This section records the lattice parameter a, maximum zone-centre phonon frequency without LO shift and band gap calculated for 10 crystals with the rock-salt structure. All values came from rSCAN calculations carried out in GPAW.

| crystal | a (Å) | max. phonon at Γ, no LO shift (cm⁻¹) | band gap (eV) |
|---|---|---|---|
| TiC | 4.323 | 515 | 0.000 |
| NbC | 4.467 | 517 | 0.000 |
| AlAs | 5.258 | 173 | 0.000 |
| GaAs | 5.328 | 110 | 0.000 |
| YAs | 5.816 | 177 | 0.000 |
| NaBr | 5.944 | 142 | 4.918 |
| PbS | 5.966 | 44 | 0.616 |
| SrS | 6.036 | 187 | 2.914 |
| SrSe | 6.268 | 137 | 2.652 |
| SrTe | 6.701 | 117 | 2.134 |

The table showed a tendency for the band gap to be larger in crystals where the lattice parameter a was larger. One exception was SrTe, whose lattice parameter a of 6.701 Å was larger than the 5.944 Å of NaBr, while its band gap, 2.134 eV, was smaller than that of NaBr, 4.918 eV. A mean band gap of 0.000 eV was found for the 3 crystals that contain arsenic, against 1.891 eV for the rest.